### Calculated Poisson's ratio and maximum zone-centre phonon frequency without LO shift for crystals that contain tungsten

Here we give calculated Poisson's ratio and maximum zone-centre phonon frequency without LO shift for 8 crystals that contain tungsten. All values come from SevenNet-0+D3(BJ) runs in SevenNet.

```
crystal    structure  Poisson's ratio  max. phonon at Γ, no LO shift (cm⁻¹)
W4Te3Se5          Cm           0.3711                                275.45
W4Te3S5           Pm           0.3605                                399.67
W4Te3Se5        P3m1           0.3537                                296.74
WMoTe4            Cm           0.3422                                225.60
W2MoSe3S3         Cm           0.3307                                395.66
WMo3S8          Pmm2           0.3004                                418.67
WMo3Se2S6       Imm2           0.2993                                428.91
Cu2WP2Cl2       Fmm2           0.2559                                528.29
```

Across the table, Poisson's ratio and maximum zone-centre phonon frequency without LO shift mostly move in opposite directions, a higher Poisson's ratio usually meaning a lower maximum zone-centre phonon frequency without LO shift. Compare W4Te3S5 and WMoTe4: W4Te3S5 has the higher Poisson's ratio, 0.3605 against 0.3422, yet its maximum zone-centre phonon frequency without LO shift of 399.67 cm⁻¹ is higher than the 225.60 cm⁻¹ found for WMoTe4. For the 4 crystals that contain tellurium, the mean Poisson's ratio is 0.3569, compared with 0.2966 for all other entries. Of all entries, W4Te3Se5 (Cm) has the highest Poisson's ratio, at 0.3711, and Cu2WP2Cl2 the lowest, at 0.2559.

Some of these crystals exist only on paper, and calculations like these cannot tell which ones can be made.